# Calculated outward shift of the neighbours, maximum shift of a host atom and defect formation energy for germanium vacancies

The following data cover 8 germanium vacancies. For each, the table gives the outward shift of the neighbours, maximum shift of a host atom and defect formation energy, calculated with PBE in GPAW 26.7.0.

| crystal | crystal structure | defect | mean outward shift of neighbours (Å) | max. shift of a host atom (Å) | defect formation energy (eV) |
|---|---|---|---|---|---|
| Si13Ge3 | Cm | Ge vacancy (site 3 of 3), cell of 31 atoms | -0.246 | 0.321 | 3.45 |
| Si5Ge | P3m1 | Ge vacancy (site 2 of 2), cell of 47 atoms | -0.153 | 0.361 | 3.33 |
| Si3Ge4Sn | Amm2 | Ge vacancy (next to 4 Si), −2% biaxial strain in the (001) plane, cell of 31 atoms | -0.333 | 0.414 | 3.16 |
| SiGe | Cm | Ge vacancy (site 2 of 4), cell of 31 atoms | -0.284 | 0.550 | 2.57 |
| Si10Ge12SnPb | P1 | Ge vacancy (site 6 of 12), cell of 23 atoms | -0.492 | 1.951 | 2.27 |
| SiGe5 | P6_3mc | Ge vacancy (site 5 of 5), cell of 47 atoms | -0.313 | 0.347 | 2.20 |
| Ti2SiGe | Pmmm | Ge vacancy, cell of 31 atoms | -0.042 | 0.099 | 2.02 |
| Si3GeSn2 | P3m1 | Ge vacancy, cell of 23 atoms | -0.425 | 0.446 | 1.56 |

As a rule, crystals with a larger outward shift of the neighbours have a smaller maximum shift of a host atom, though the tendency is not strict. The Ge vacancy in SiGe and the Ge vacancy in Si3Ge4Sn show an exception. The outward shift of the neighbours is larger for the Ge vacancy in SiGe (-0.284 Å, against -0.333 Å for the Ge vacancy in Si3Ge4Sn), yet the maximum shift of a host atom of the Ge vacancy in SiGe is larger: 0.550 Å against 0.414 Å. Of the crystals listed, the Ge vacancy in Si10Ge12SnPb has the largest maximum shift of a host atom, at 1.951 Å, and the Ge vacancy in Ti2SiGe has the smallest maximum shift of a host atom, at 0.099 Å.